**Elastic constant C12, band gap and Young's modulus of crystals that contain phosphorus**

Elastic constant C12, band gap and Young's modulus of 14 crystals that contain phosphorus, from PBEsol calculations in VASP 6.6.1.

| crystal | structure | C12 (GPa) | band gap (eV) | Young's modulus (GPa) |
|---|---|---|---|---|
| Ga4Sb3P | P-43m | 41 | 0.0 | 85 |
| Ga3As2P | I-4m2 | 26 | 0.8 | 115 |
| Nb2V2Si4As3P | I4mm | 48 | 0.0 | 271 |
| SrPH | R3m | 28 | 0.6 | 62 |
| NiP2 | Pa-3 | 61 | 0.0 | 256 |
| ZnGeAsP | P3m1 | 60 | 0.0 | 89 |
| Be2SiSnP4 | I-4 | 58 | 0.8 | 144 |
| Al4GaP5 | I-4 | 55 | 1.5 | 119 |
| AlGa3P4 | P-43m | 62 | 1.5 | 128 |
| Al2Ga3InP6 | R3 | 54 | 1.3 | 114 |
| Ir2P | antifluorite | 145 | 0.0 | 282 |
| In4CdP4Se | R3m | 44 | 0.4 | 73 |
| AgBiPI | R3m | 42 | 0.0 | 35 |
| TaRuP | half-Heusler | 193 | 0.5 | 193 |

TaRuP has the highest elastic constant C12 (193 GPa), and Ga3As2P has the lowest elastic constant C12 (26 GPa). On the whole, the higher the Young's modulus, the higher the elastic constant C12. Ga3As2P and In4CdP4Se go against this. Ga3As2P has the higher Young's modulus (115 GPa against 73 GPa) but a lower elastic constant C12 (26 GPa against 44 GPa).